### Computed values: transverse speed of sound, longitudinal speed of sound and elastic constant C13 of crystals of three elements

The table lists the transverse speed of sound, longitudinal speed of sound and elastic constant C13 of 13 crystals of three elements. All values were calculated with PET-MAD-S 1.6 in UPET.

| crystal | structure | transverse speed of sound (km/s) | longitudinal speed of sound (km/s) | C13 (GPa) |
|---|---|---|---|---|
| Ti5C2N3 | R-3m | 5.8 | 9.71 | 157.76 |
| SiGe5N8 | R-3m | 5.4 | 8.83 | 79.03 |
| Zr3HfN4 | P-6m2 | 4.4 | 7.21 | 111.00 |
| Ta2Al5Cu | P4/mmm | 3.8 | 6.13 | 65.02 |
| Sc2GeS | R-3m | 3.4 | 5.92 | 62.93 |
| Ta4CN2 | I4/mmm | 2.7 | 5.08 | 130.86 |
| SrCdF4 | P4/mmm | 2.2 | 4.86 | 59.16 |
| Sc2CuAg | P4mm | 2.4 | 4.56 | 61.25 |
| ZnGeSe2 | R-3m | 2.4 | 4.38 | 45.27 |
| In2AsP | P-4m2 | 2.3 | 4.32 | 49.09 |
| CaWS4 | I4_1/a | 2.0 | 4.05 | 32.02 |
| LiAgCl2 | P4/mmm | 1.8 | 3.93 | 30.69 |
| Cd2AsCl | R3m | 1.6 | 3.22 | 17.17 |

- In most pairs of crystals, the one with the higher longitudinal speed of sound also has the higher elastic constant C13.
- SiGe5N8 is an exception. Its longitudinal speed of sound is higher than that of Ta4CN2, 8.83 km/s against 5.08 km/s. Yet its elastic constant C13 is lower, 79.03 GPa against 130.86 GPa.
- Ti5C2N3 has the highest elastic constant C13 in the table, at 157.76 GPa. Cd2AsCl has the lowest, at 17.17 GPa.